Calculated values of density and net spin moment per atom for crystals that contain indium

For 9 crystals that contain indium, the following table gives the density and net spin moment per atom. These values come from calculations with PBEsol, carried out in VASP. The mean atomic mass requires no calculation of the crystal at all, since it follows from the formula.

| crystal | structure | mean atomic mass (u) | density (g/cm³) | net moment per atom (μB) |
|---|---|---|---|---|
| MnIn2F4 | I4/mmm | 51.5 | 5.077 | 0.7 |
| AlInCu3O6 | R3m | 38.9 | 5.767 | 0.2 |
| VInSe4 | P2_1/c | 80.3 | 6.328 | 0.2 |
| In2FeO4 | spinel | 49.9 | 6.455 | 0.6 |
| LiIn3Fe6Sb3 | P-6m2 | 80.9 | 8.306 | 0.9 |
| Ce3In | Cu3Au type | 133.8 | 8.586 | 0.5 |
| In2Fe9GeC3 | P-3m1 | 56.1 | 8.631 | 0.6 |
| Mn3InN | Pm-3m | 58.7 | 8.716 | 0.6 |
| InCoAgPd3 | P3m1 | 100.1 | 10.939 | 0.3 |

Knowing the net spin moment per atom of a crystal in this table tells us little about its mean atomic mass, since the two are not related in any evident way. Grouping the table in two, the 3 crystals that contain iron reach a mean net spin moment per atom of 0.7 μB, and the other crystals one of 0.4 μB.